**Electron affinity, ionisation energy and minimum direct gap of films with (11-20) faces**

We calculated the electron affinity, ionisation energy and minimum direct gap of 7 films with (11-20) faces with PBE+D3, using VASP 6.6.1. The results are collected in the table. The crystal structures had been relaxed with LDA before these calculations.

<table>
<tr><th>crystal</th><th>crystal structure</th><th>film</th><th>electron affinity (eV)</th><th>ionisation energy (eV)</th><th>minimum direct gap (eV)</th></tr>
<tr><td>ZnCdO2(11-20)</td><td>R3m</td><td>10.0 Å</td><td>4.9</td><td>5.6</td><td>0.71</td></tr>
<tr><td>CdHgSeS(11-20)</td><td>R3m</td><td>8.4 Å</td><td>4.5</td><td>5.5</td><td>1.07</td></tr>
<tr><td>Ge3C(11-20)</td><td>P3m1</td><td>8.9 Å</td><td>4.3</td><td>4.6</td><td>0.25</td></tr>
<tr><td>MgHgSe2(11-20)</td><td>P3m1</td><td>8.5 Å</td><td>4.2</td><td>5.8</td><td>1.54</td></tr>
<tr><td>Hg2TeS(11-20)</td><td>R3m</td><td>4.3 Å</td><td>3.8</td><td>5.1</td><td>1.31</td></tr>
<tr><td>CsICl2(11-20)</td><td>R-3m</td><td>6.0 Å</td><td>3.6</td><td>6.0</td><td>2.56</td></tr>
<tr><td>Li3Sb(11-20)</td><td>P6_3/mmc</td><td>9.1 Å</td><td>3.3</td><td>4.0</td><td>0.70</td></tr>
</table>

Of the crystals in the table, CsICl2(11-20) had the largest minimum direct gap (2.56 eV) and Ge3C(11-20) the smallest minimum direct gap (0.25 eV). There was a general trend in the table for the minimum direct gap to be larger when the ionisation energy was higher. Comparing ZnCdO2(11-20) with Hg2TeS(11-20) gave an exception. ZnCdO2(11-20) had a higher ionisation energy, 5.6 eV against 5.1 eV, and still a minimum direct gap that was smaller, 0.71 eV against 1.31 eV.